**Table: formation energy, lattice parameter a and density of crystals of space group P-6m2 that contain sulfur**

For 9 crystals of space group P-6m2 that contain sulfur, the formation energy, lattice parameter a and density were calculated with optB88-vdW in VASP. The results are given below. The mean atomic mass is not a calculated result but follows directly from the formula.

<table>
<tr><th>crystal</th><th>mean atomic mass (u)</th><th>formation energy (eV/atom)</th><th>a (Å)</th><th>density (g/cm³)</th></tr>
<tr><td>WSnS4</td><td>71.80</td><td>-0.52</td><td>3.40</td><td>5.8</td></tr>
<tr><td>Ga2SeS</td><td>62.62</td><td>-0.67</td><td>3.72</td><td>4.4</td></tr>
<tr><td>Zr2SO</td><td>57.63</td><td>-2.15</td><td>3.24</td><td>6.3</td></tr>
<tr><td>Hf2SO</td><td>101.26</td><td>-2.00</td><td>3.19</td><td>11.5</td></tr>
<tr><td>NbSnS4</td><td>56.64</td><td>-0.71</td><td>3.49</td><td>4.4</td></tr>
<tr><td>MoSnS4</td><td>57.15</td><td>-0.56</td><td>3.41</td><td>4.6</td></tr>
<tr><td>TiSnS4</td><td>49.14</td><td>-0.78</td><td>3.50</td><td>3.9</td></tr>
<tr><td>ZrHfSO</td><td>79.44</td><td>-2.08</td><td>3.21</td><td>8.9</td></tr>
<tr><td>TaSnS4</td><td>71.32</td><td>-0.71</td><td>3.47</td><td>5.5</td></tr>
</table>

Of the crystals in the table, Ga2SeS has the largest lattice parameter a, at 3.72 Å, and Hf2SO has the smallest lattice parameter a, at 3.19 Å. There is an inverse tendency: where the density is higher, the lattice parameter a is usually smaller.

Compare Ga2SeS and TiSnS4: the density is 4.4 g/cm³ for Ga2SeS and 3.9 g/cm³ for TiSnS4, so Ga2SeS has the higher density. Its lattice parameter a is nevertheless larger, at 3.72 Å against 3.50 Å. Crystals that contain oxygen, 3 in total, average 3.21 Å in lattice parameter a, compared with 3.50 Å for the remaining ones.